# Calculated minimum direct gaps for crystals that contain bismuth

For 9 crystals that contain bismuth, the minimum direct gaps were calculated with LDA in GPAW and are given in the table. Structures relaxed beforehand with r2SCAN were used. Mean atomic masses are taken from the chemical formula and are not results of the calculations.

```
crystal	structure	mean atomic mass (u)	minimum direct gap (eV)
KMgBiH6	P3m1	30.9	2.64
Na3BiO4	P2/c	42.7	1.19
LiHfTiBiO6	F-43m	53.8	1.28
Ge2Bi2S5	Cm	80.4	0.63
CuBiS2	R-3m	84.2	0.91
Ca2Mg4Bi3As	P3m1	87.9	0.42
InAu2BiO4	P-3m1	97.7	1.16
Ge2Bi2Se5	Cm	106.5	0.44
ScGe4Bi3Te10	Pm	124.4	0.41
```

The largest minimum direct gap in the table is found for KMgBiH6 (2.64 eV), the smallest for ScGe4Bi3Te10 (0.41 eV). The mean atomic mass mostly decreases as the minimum direct gap increases. An exception is InAu2BiO4: its minimum direct gap is larger than that of Ge2Bi2S5 (1.16 eV against 0.63 eV), yet its mean atomic mass is higher (97.7 u against 80.4 u). Averaged over the 3 crystals that contain germanium, the minimum direct gap is 0.49 eV. Over the other crystals it is 1.27 eV. Some of these crystals are hypothetical, and calculations of this kind do not show whether all of them can be made.